Table of change in volume per atom and distance to the site's neighbours, point defects in crystals that contain arsenic

The table lists 11 point defects in crystals that contain arsenic with their change in volume per atom and distance to the site's neighbours, calculated with PBEsol in Quantum ESPRESSO.

| crystal | crystal structure | defect | change in volume (%) | mean distance to neighbours (Å) |
|---|---|---|---|---|
| In5Sb2As3 | R3m | 20% Pb | 4.2 | 2.76 |
| CdAs2 | I4_122 | In-doped, cell of 24 atoms | 1.2 | 2.75 |
| Al3In2As5 | R3m | 11.1% Ge | 0.9 | 2.54 |
| GaTlAsP | Pmm2 | 12.5% Si | 0.3 | 2.35 |
| AlGa7As5P3 | Pm | 14.3% Si | -0.3 | 2.40 |
| InAs | wurtzite | S-doped, −2% biaxial strain in the (0001) plane, cell of 36 atoms | -0.3 | 2.62 |
| Ga3In2Sb4As | Cm | 25% Ge | -0.7 | 2.63 |
| NiRhAs | P4/nmm | 25% Zn | -0.7 | 2.49 |
| GaIn2As2P | P3m1 | Mg-doped, cell of 24 atoms | -1.2 | 2.54 |
| SrCd2As2 | P-3m1 | Sc-doped, +1.2% biaxial strain in the (0001) plane, cell of 30 atoms | -2.3 | 2.94 |
| NaZn4As3 | R-3m | 25% Li | -2.4 | 2.53 |

Of all entries, the distance to the site's neighbours is largest for Sc-doped SrCd2As2, at 2.94 Å, and smallest for GaTlAsP with 12.5% Si, at 2.35 Å. No tendency linking the distance to the site's neighbours to the change in volume per atom can be made out from these values. A mean distance to the site's neighbours of 2.43 Å is found for the 3 crystals that contain phosphorus, against 2.66 Å for the rest.